# Calculated formation energy, mean nearest-neighbour distance and density of states near the Fermi level for crystals of space group P4mm

Using VASP and the r2SCAN method, we computed the formation energy, mean nearest-neighbour distance and density of states near the Fermi level for 17 crystals of space group P4mm, and the table gathers them in one place. The mean atomic mass was not computed in the calculations but derived from the formula.

```
crystal       formation energy (eV/atom)  mean nearest-neighbour distance (Å)  mean atomic mass (u)  DOS within 0.2 eV of the Fermi level (states/eV per atom)
Nb2Cr2CN                          -0.570                                2.070                  52.6                                                        0.4
NbSnPb2O6                         -1.902                                2.088                  72.2                                                        0.1
NiPtSi2                           -0.463                                2.344                  77.5                                                        0.2
CeCu2BiSe2O2                      -1.433                                2.407                  83.3                                                        0.7
MnCr3AlGa                          0.069                                2.422                  51.3                                                        0.6
Pd3PtSi4                          -0.492                                2.439                  78.3                                                        0.2
LaInCu2Te2O2                      -1.369                                2.458                  83.5                                                        0.2
YPd3Ge                            -0.794                                2.520                  96.2                                                        0.5
TaVSi2As2                         -0.494                                2.561                  73.0                                                        0.2
TiAlNiRu                          -0.718                                2.567                  58.7                                                        0.3
TaCo3Ru3Mo                        -0.002                                2.585                  94.6                                                        0.8
TiCu2W                             0.185                                2.594                  89.7                                                        1.1
CuIrMo2                            0.144                                2.636                 111.9                                                        1.2
TiCuPtW                           -0.174                                2.647                 122.6                                                        1.0
Ni3Ag3Sn2                          0.031                                2.657                  92.1                                                        0.5
TiIr3Ru3Mo                        -0.355                                2.691                 128.0                                                        0.8
Ta2NbRu4W                         -0.180                                2.698                 130.4                                                        0.9
```

- No crystal here exceeds Ta2NbRu4W in mean nearest-neighbour distance, which reaches 2.698 Å, and none falls below Nb2Cr2CN, at 2.070 Å.
- The mean atomic mass and the mean nearest-neighbour distance are broadly linked, in that crystals with a higher mean atomic mass mostly show a larger mean nearest-neighbour distance.
- The tendency does not hold everywhere. Compared with TiAlNiRu, CeCu2BiSe2O2 has a higher mean atomic mass (83.3 u against 58.7 u) but a smaller mean nearest-neighbour distance (2.407 Å against 2.567 Å).